Crystals of space group I4mm: density of states near the Fermi level and mean nearest-neighbour distance

Listed here are 18 crystals of space group I4mm with their density of states near the Fermi level and mean nearest-neighbour distance, calculated with LDA in GPAW 26.7.0.

```
crystal     DOS within 0.2 eV of the Fermi level (states/eV per atom)  mean nearest-neighbour distance (Å)
CeBC                                                             0.96                                1.755
TiAlCu                                                           0.74                                2.557
CuSnO2                                                           0.53                                2.019
TaNbCrC3                                                         0.52                                2.080
LaFeGe3                                                          0.48                                2.433
TiNiCu                                                           0.47                                2.492
TaNbVC3                                                          0.41                                2.112
VSiGe                                                            0.41                                2.561
BaVZnO4                                                          0.40                                1.994
TaNbMoC3                                                         0.38                                2.166
TiTaNbC3                                                         0.32                                2.148
LaRhGe3                                                          0.31                                2.551
LaIrSi3                                                          0.31                                2.512
HfTaNbC3                                                         0.31                                2.210
Cu2AgAuSn2                                                       0.30                                2.643
LaIrGe3                                                          0.29                                2.561
In4Bi3Sb                                                         0.25                                3.017
MoSiGe                                                           0.13                                2.600
```

In general, a larger mean nearest-neighbour distance goes with a lower density of states near the Fermi level, with some exceptions. The tendency does not hold for TiAlCu and BaVZnO4. Although the mean nearest-neighbour distance of TiAlCu is larger (2.557 Å against 1.994 Å), its density of states near the Fermi level is higher (0.74 states/eV per atom against 0.40 states/eV per atom). With almost equal mean nearest-neighbour distances (2.557 Å and 2.561 Å), TiAlCu and LaIrGe3 still differ in density of states near the Fermi level: 0.74 states/eV per atom against 0.29 states/eV per atom. The highest density of states near the Fermi level in the table is that of CeBC, 0.96 states/eV per atom. The lowest is that of MoSiGe, 0.13 states/eV per atom.